Band gap and ionisation energy for a set of single layers

Listed below are the band gap and ionisation energy of 7 single layers. None of the values is taken from experiment: each was calculated with PBE, with VASP used for the runs.

\begin{tabular}{lrr}
\hline
crystal & band gap (eV) & ionisation energy (eV) \\
\hline
Ga7InSe5S3 & 1.8 & 5.927 \\
MgSnP2S6 & 1.9 & 5.793 \\
As2Te3 & 0.6 & 4.798 \\
InBr3 & 2.9 & 7.358 \\
Mg2ZnCl6 & 4.7 & 7.957 \\
ZnHgI4 & 2.0 & 6.288 \\
HfTe2 & 0.0 & 4.789 \\
\hline
\end{tabular}

If the crystals are compared pairwise, the one with the larger band gap mostly also has the higher ionisation energy. The trend does not hold for MgSnP2S6 and Ga7InSe5S3: although MgSnP2S6 has the larger band gap of the two (1.9 eV against 1.8 eV), its ionisation energy of 5.793 eV is lower than the 5.927 eV of Ga7InSe5S3.